**Calculated maximum atomic spin moment, defect formation energy and gap between filled and empty levels of point defects in crystals that contain tellurium**

The maximum atomic spin moment, defect formation energy and gap between filled and empty levels of 15 point defects in crystals that contain tellurium are listed below. They were computed with GPAW 26.7.0, using r2SCAN.

| crystal | crystal structure | defect | max. spin moment of an atom (μB) | defect formation energy (eV) | gap between filled and empty levels (eV) |
|---|---|---|---|---|---|
| WTeSe | – | W-on-Se antisite, sheet, cell of 36 atoms | 1.01 | 6.08 | 0.0 |
| ReTeS | F-43m | Re-on-S antisite, cell of 24 atoms | 2.26 | 5.20 | 0.0 |
| Sr3Te2Se | P-6m2 | Se vacancy, cell of 23 atoms | 0.00 | 5.19 | 0.2 |
| Mg3Te2Se | I-4m2 | Mg vacancy (next to 4 Te), cell of 29 atoms | 0.19 | 4.32 | 0.4 |
| MgZn5Te3S3 | P3m1 | Zn-on-Te antisite (site 3 of 3), cell of 36 atoms | 0.26 | 3.69 | 0.0 |
| K2Te | antifluorite | K vacancy, cell of 23 atoms | 0.09 | 3.03 | 0.0 |
| Rb4TeS | R-3m | Rb vacancy (4-fold site), cell of 23 atoms | 0.11 | 2.97 | 0.0 |
| LiInTe2 | I-42d | Li vacancy, cell of 31 atoms | 0.08 | 2.93 | 0.0 |
| Cs2TeCl6 | Fm-3m | Te-on-Cl antisite, cell of 36 atoms | 0.37 | 2.89 | 0.0 |
| CrGeTe3 | – | Te vacancy, sheet, cell of 29 atoms | 3.17 | 1.75 | 0.1 |
| SbTeCl | – | Sb vacancy, sheet, cell of 35 atoms | 0.16 | 1.71 | 0.3 |
| KInTe2 | I4/mcm | K-on-In antisite, cell of 32 atoms | 0.14 | 1.50 | 0.0 |
| MgTe | wurtzite | Li interstitial, cell of 37 atoms | 0.06 | 1.04 | 0.1 |
| As2Te3 | – | Te-on-As antisite, sheet, cell of 30 atoms | 0.23 | 0.84 | 0.7 |
| TeO2 | P4_12_12 | F interstitial, cell of 25 atoms | 0.22 | -0.36 | 0.4 |

Of all crystals in the table, the Te vacancy in CrGeTe3 has the largest maximum atomic spin moment, at 3.17 μB. The smallest maximum atomic spin moment belongs to the Se vacancy in Sr3Te2Se, at 0.00 μB. In this table, the maximum atomic spin moment and the defect formation energy show no clear relation.